### Results for films that contain oxygen: electron affinity, band gap and ionisation energy

Below are 12 films that contain oxygen, each with its electron affinity, band gap and ionisation energy as calculated with PBEsol+D3 in GPAW. The crystal structures come from a prior relaxation with PBE.

| crystal | crystal structure | film | electron affinity (eV) | band gap (eV) | ionisation energy (eV) |
|---|---|---|---|---|---|
| GeSnO4(110) | I4_1md | 9.4 Å | 6.5 | 1.5 | 7.969 |
| ZnSnO3(001) | C2/m | 18.0 Å | 6.5 | 1.1 | 7.598 |
| GeO2(001) | Pa-3 | 7.1 Å | 6.5 | 1.5 | 7.956 |
| SnSiO4(010) | Cmmm | 13.0 Å | 6.0 | 1.4 | 7.335 |
| SiO2(110) | C222_1 | 13.2 Å | 4.5 | 1.6 | 6.160 |
| InCuO2(11-20) | R-3m | 10.1 Å | 4.5 | 0.2 | 4.699 |
| SiGeO4(001) | P2_1/c | 4.7 Å | 3.8 | 4.1 | 7.905 |
| LiO(11-20) | P6_3/mmc | 7.9 Å | 2.7 | 1.8 | 4.521 |
| LiAlO2(001) | P4_12_12 | 7.9 Å | 2.6 | 3.7 | 6.307 |
| Al2O3(0001) | R-3c | 8.7 Å | 1.8 | 4.7 | 6.550 |
| Li2O(311) | antifluorite | 12.6 Å | 1.5 | 2.7 | 4.228 |
| LiBO2(110) | I-42d | 4.5 Å | 0.6 | 5.3 | 5.984 |

Ranking the crystals by electron affinity and by band gap gives broadly opposite orders, with a larger electron affinity usually meaning a smaller band gap. Counter to this tendency, the band gap of GeSnO4(110) (1.5 eV) is larger than that of InCuO2(11-20) (0.2 eV), even though the electron affinity of GeSnO4(110) is larger (6.5 eV vs 4.5 eV). The 3 crystals that contain tin have a mean band gap of 1.3 eV, the others a mean of 2.8 eV.